Worked example: density, band gap and mean nearest-neighbour distance of crystals that contain oxygen

The table below lists the calculated density, band gap and mean nearest-neighbour distance of 16 crystals that contain oxygen, obtained with PBEsol in VASP 6.6.1.

```
crystal	density (g/cm³)	band gap (eV)	mean nearest-neighbour distance (Å)
ScAlO3 (Imma)	4.20	3.5	1.915
GaInAg2O4 (P-3m1)	7.27	0.4	2.067
Ba4HfSnPb2O12 (I4/mmm)	8.06	0.5	2.256
TaVW2O8 (Cmm2)	9.24	0.0	1.952
Zr2GeSnO8 (Pmm2)	6.35	1.0	2.003
V2BiSbO8 (P422)	6.43	0.7	1.851
TiGeO4 (Pmmm)	5.14	1.4	1.912
ZrHf2NbO8 (Amm2)	8.61	0.0	2.051
Zr2SiGeO8 (P2/m)	5.31	1.4	1.896
Ga2InCuO4 (P-6m2)	6.71	0.0	1.973
KSrHfBiO6 (P4_2/mmc)	7.20	0.6	2.230
CsBrO3 (R3m)	4.42	3.9	1.982
Sr2ScBiO6 (P4/mmm)	6.18	0.0	2.191
CaSeO4 (F-43m)	3.01	2.6	1.889
Na3AgH4O4 (Cm)	3.29	1.0	1.427
KScCo2O6 (P4/mmm)	4.91	0.0	1.972
```

Band gap and density tend to move in opposite directions here, a larger band gap mostly coming with a lower density. Compare V2BiSbO8 with KScCo2O6. With 0.7 eV against 0.0 eV, V2BiSbO8 has the larger band gap, and still its density is higher: 6.43 g/cm³ against 4.91 g/cm³. The density ranges from 3.01 g/cm³ for CaSeO4 up to 9.24 g/cm³ for TaVW2O8. With PBEsol, calculated band gaps usually come out smaller than the measured values.